I ran PET-OMat-S calculations in UPET for 9 crystals of two elements, and the table gives their mean nearest-neighbour distance and density. The mean atomic mass column is derived from the formulas, not from the calculations.

```
crystal   structure  mean nearest-neighbour distance (Å)  density (g/cm³)  mean atomic mass (u)
YCu       CsCl type                                 3.01             6.05                  76.2
Lu5Sn3     P6_3/mcm                                 3.05             9.63                 153.9
Ga3Pb    Cu3Au type                                 3.19             7.55                 104.1
AgPb         P4/nmm                                 3.01            10.64                 157.5
Sn3C           P3m1                                 2.39             6.33                  92.0
NiRu3        Cmc2_1                                 2.61            11.44                  90.5
ScNi3    Cu3Au type                                 2.62             7.24                  55.3
GdPt3    Cu3Au type                                 2.93            17.25                 185.6
CaGe2          Cmmm                                 2.71             4.34                  61.8
```

The mean atomic mass and the density tend to move together in this set: crystals with a higher mean atomic mass usually have a higher density. An exception to this is YCu. Its mean atomic mass (76.2 u) is higher than that of ScNi3 (55.3 u), yet its density (6.05 g/cm³) is lower than the 7.24 g/cm³ of ScNi3. Density is mean atomic mass over volume per atom, so YCu can be less dense than ScNi3 while having heavier atoms. Its atoms take up more room, 20.9 Å³ against 12.7 Å³. Lu5Sn3 and NiRu3 likewise do not follow the tendency. With 153.9 u against 90.5 u, Lu5Sn3 has the higher mean atomic mass, while its density, 9.63 g/cm³, is lower than the 11.44 g/cm³ of NiRu3. More room per atom makes Lu5Sn3 the less dense crystal. With 26.5 Å³ against 13.1 Å³ for NiRu3, the volume outweighs the heavier atoms of Lu5Sn3. At the top of the density range is GdPt3 with 17.25 g/cm³, and at the bottom is CaGe2 with 4.34 g/cm³.